Calculated formation energy, mean nearest-neighbour distance and density of crystals of three elements

We begin with a table of 12 crystals of three elements and their formation energy, mean nearest-neighbour distance and density. The values come from calculations with rev-vdW-DF2, carried out in VASP 6.6.1. The mean atomic mass in the table is not a result of the calculations. It follows directly from the formula.

\begin{tabular}{lrrrrr}
\hline
crystal & structure & formation energy (eV/atom) & mean atomic mass (u) & mean nearest-neighbour distance (Å) & density (g/cm³) \\
\hline
B8SbN7 & Fmm2 & -0.4108 & 19 & 1.52 & 3.04 \\
B2SeC & R3m & 0.2215 & 28 & 1.74 & 4.16 \\
Sc2GaC & P6\_3/mmc & -0.6043 & 43 & 2.47 & 4.17 \\
MnIrBr6 & C2/c & -0.7124 & 91 & 2.48 & 5.63 \\
Pt2Se3S & Pm & -0.3964 & 110 & 2.48 & 9.13 \\
PtTeSe & P-6m2 & -0.0391 & 134 & 2.66 & 9.59 \\
Ga4Te5Se & R-3m & -0.1964 & 100 & 2.78 & 6.39 \\
AlIn7Te8 & Cm & -0.2943 & 116 & 2.80 & 5.39 \\
HfTiTe4 & P-3m1 & -0.7612 & 123 & 2.83 & 7.27 \\
Zr2TiTe6 & C2/m & -0.8272 & 111 & 2.84 & 6.39 \\
ZnBi2Te4 & R-3m & -0.2091 & 142 & 3.00 & 7.49 \\
Bi2Te2Se & R-3m & -0.2989 & 150 & 3.08 & 7.62 \\
\hline
\end{tabular}

The mean nearest-neighbour distance ranges from 1.52 Å for B8SbN7 to 3.08 Å for Bi2Te2Se. If we compare the mean nearest-neighbour distance with the mean atomic mass, we see a general tendency for a larger mean nearest-neighbour distance to come with a higher mean atomic mass. Zr2TiTe6 and PtTeSe are one example that goes against this tendency. Zr2TiTe6 has the larger mean nearest-neighbour distance (2.84 Å against 2.66 Å), but its mean atomic mass is lower: 111 u against 134 u. The mean nearest-neighbour distance is almost the same for Sc2GaC and Pt2Se3S, at 2.47 Å and 2.48 Å. Their mean atomic masses, 43 u and 110 u, differ clearly.